### Computed volume per atom, Poisson's ratio and longitudinal speed of sound of crystals of space group R3 that contain oxygen

The table below lists the volume per atom, Poisson's ratio and longitudinal speed of sound of 13 crystals of space group R3 that contain oxygen, all calculated with MACE-MPA-0 in MACE 0.3.16.

```
crystal        volume per atom (Å³)  Poisson's ratio  longitudinal speed of sound (km/s)
Al3FeO6                         9.2           0.2696                                 9.2
ScInBi2O6                      14.6           0.3072                                 4.2
YScIn2O6                       13.4           0.3210                                 6.4
K2BiSbO6                       16.9           0.3032                                 4.5
CaMgSiCO6                      12.0           0.3220                                 6.6
KNaSb2O6                       15.0           0.2517                                 4.5
Lu3GaO6                        12.7           0.3104                                 5.2
Li2ZrMoO6                      11.3           0.2578                                 6.3
Mg2HfSiO6                      10.3           0.2530                                 6.8
Li4TaNb2BiO12                  11.4           0.2381                                 5.6
ScAlGa2O6                      10.1           0.3014                                 7.7
Mg2TiSnO6                      11.2           0.2889                                 7.4
LuAl2InO6                      10.5           0.2599                                 6.3
```

The highest longitudinal speed of sound in the table belongs to Al3FeO6, at 9.2 km/s, and the lowest to ScInBi2O6, at 4.2 km/s. On the whole, crystals with a higher longitudinal speed of sound have a smaller volume per atom, though there are exceptions. The tendency does not always hold. For YScIn2O6 the longitudinal speed of sound is 6.4 km/s, for Li4TaNb2BiO12 it is 5.6 km/s. The volume per atom of YScIn2O6 is 13.4 Å³, which is larger than the 11.4 Å³ of Li4TaNb2BiO12. Another case runs against the tendency. CaMgSiCO6 has a higher longitudinal speed of sound than LuAl2InO6, 6.6 km/s compared with 6.3 km/s, but its volume per atom of 12.0 Å³ is larger than the 10.5 Å³ found for LuAl2InO6. Averaged over the 3 crystals that contain aluminium, the longitudinal speed of sound comes to 7.7 km/s. For the remaining crystals the mean is 5.8 km/s.